## Films that contain barium and their computed electron affinity, band gap, mean nearest-neighbour distance and surface energy

The table below covers 9 films that contain barium. For each one it gives the electron affinity, band gap, mean nearest-neighbour distance and surface energy as I computed them with PBEsol in the unnamed code.

| crystal | crystal structure | film | electron affinity (eV) | band gap (eV) | mean nearest-neighbour distance (Å) | surface energy (J/m²) |
|---|---|---|---|---|---|---|
| BaRu2O6(11-20) | P-31m | 5.3 Å | 4.7 | 0.366 | 1.8941 | 0.63 |
| BaMgF4(010) | Cmc2_1 | 7.3 Å | 1.5 | 6.719 | 2.0718 | 0.31 |
| Ba2LaTaO6(010) | C2/m | 6.0 Å | 2.3 | 2.322 | 2.1269 | 0.97 |
| Ba2YNbO6(110) | Fm-3m | 11.9 Å | 2.6 | 2.648 | 2.1446 | 1.27 |
| Ba2SnPbO6(100) | I4/m | 11.8 Å | 5.7 | 0.284 | 2.1652 | 0.97 |
| BaTiS4(001) | C2/c | 5.6 Å | 3.6 | 1.440 | 2.2992 | 0.25 |
| BaScIO2(100) | Cmcm | 12.1 Å | 4.4 | 1.693 | 2.3245 | 0.98 |
| BaO(001) | rock salt | 11.0 Å | 0.9 | 2.184 | 2.5321 | 0.33 |
| BaHfAs2(11-20) | R-3m | 8.0 Å | 3.3 | 0.163 | 2.7475 | 0.82 |

BaMgF4(010) has the largest band gap in the table at 6.719 eV, and BaHfAs2(11-20) has the smallest band gap at 0.163 eV. In general, the electron affinity goes down as the band gap goes up. Where the band gap is larger, the electron affinity tends to be smaller. It doesn't hold for every pair. For BaRu2O6(11-20) I get a band gap of 0.366 eV and an electron affinity of 4.7 eV, for BaHfAs2(11-20) a band gap of 0.163 eV and an electron affinity of 3.3 eV, so BaRu2O6(11-20) has the larger band gap but its electron affinity is larger.